Below are 10 point defects in crystals that contain germanium. Their defect formation energy and maximum gap near the Fermi level come from PBE calculations run in CP2K.

| crystal | crystal structure | defect | defect formation energy (eV) | max. gap near the Fermi level (eV) |
|---|---|---|---|---|
| ZrHfGe2O8 | I-4 | Zr-on-Ge antisite (site 2 of 2), cell of 24 atoms | −4.91 | 3.974 |
| GeC | – | C-on-Ge antisite, sheet, cell of 32 atoms | −0.73 | 1.663 |
| Si5Ge | P2/m | Si-on-Ge antisite, cell of 24 atoms | 0.05 | 0.632 |
| CaGaGeH | P3m1 | H interstitial, cell of 37 atoms | 1.12 | 0.248 |
| GeAsSe | – | Ge vacancy (site 1 of 2), sheet, cell of 23 atoms | 2.25 | 0.650 |
| SiGe5N8 | R-3m | N vacancy (next to 4 Ge), cell of 27 atoms | 2.28 | 0.520 |
| SrCaGe | Pnma | Ge vacancy, cell of 23 atoms | 2.98 | 0.392 |
| SiGeSn2O8 | Immm | O vacancy (next to 1 Si and 2 Sn), cell of 23 atoms | 3.33 | 0.935 |
| Sc2GeTe4 | I-4m2 | Sc vacancy (site 1 of 2), cell of 34 atoms | 3.41 | 0.508 |
| ZrTi2GeO8 | Pm | Ge-on-Ti antisite (site 2 of 2), cell of 24 atoms | 4.89 | 3.061 |

Of the crystals in the table, the Ge-on-Ti antisite in ZrTi2GeO8 has the highest defect formation energy, 4.89 eV, and the Zr-on-Ge antisite in ZrHfGe2O8 the lowest, −4.91 eV. There is no clear connection here between the defect formation energy and the maximum gap near the Fermi level. All defects here are neutral. Their energies refer to atoms exchanged with the pure elements.